### Mean nearest-neighbour distance and band gap of crystals that contain carbon

This entry lists 13 crystals that contain carbon together with their mean nearest-neighbour distance and band gap, which I obtained from HSE06+D3 calculations in VASP 6.6.1.

| crystal | structure | mean nearest-neighbour distance (Å) | band gap (eV) |
|---|---|---|---|
| CO2 | Pbcn | 1.1622 | 8.348 |
| CdH6C2 | P2_1/c | 1.2075 | 4.861 |
| SiH9C3Cl | P2_1/m | 1.2178 | 7.242 |
| GeH9C3Cl | P2_1/m | 1.2300 | 6.817 |
| TeH3C4 | P2_1/c | 1.2401 | 2.815 |
| SnH9C3Cl | P2_1/m | 1.2574 | 6.050 |
| PbH9C3Cl | P2_1/m | 1.2734 | 5.128 |
| PdH12C12N2Cl4 | P-1 | 1.2935 | 2.462 |
| CuAgC4N6 | C2/m | 1.3092 | 4.057 |
| CuAgC4N6 | Amm2 | 1.3093 | 4.019 |
| H2C9S2I2N2 | P-1 | 1.4088 | 2.194 |
| AgCSN | P2_1/m | 1.6080 | 3.191 |
| Te2C | P4_2/mnm | 1.8960 | 1.665 |

In this set the band gap is smallest for Te2C (1.665 eV) and largest for CO2 (8.348 eV). Where the mean nearest-neighbour distance is larger, the band gap tends to be smaller, with some exceptions. An exception I find is CuAgC4N6 (C2/m), whose mean nearest-neighbour distance (1.3092 Å) is larger than that of TeH3C4 (1.2401 Å) while its band gap (4.057 eV) is larger than that of TeH3C4 (2.815 eV). I note that TeH3C4 and SnH9C3Cl share nearly the same mean nearest-neighbour distance (1.2401 Å, 1.2574 Å) but differ clearly in band gap (2.815 eV, 6.050 eV).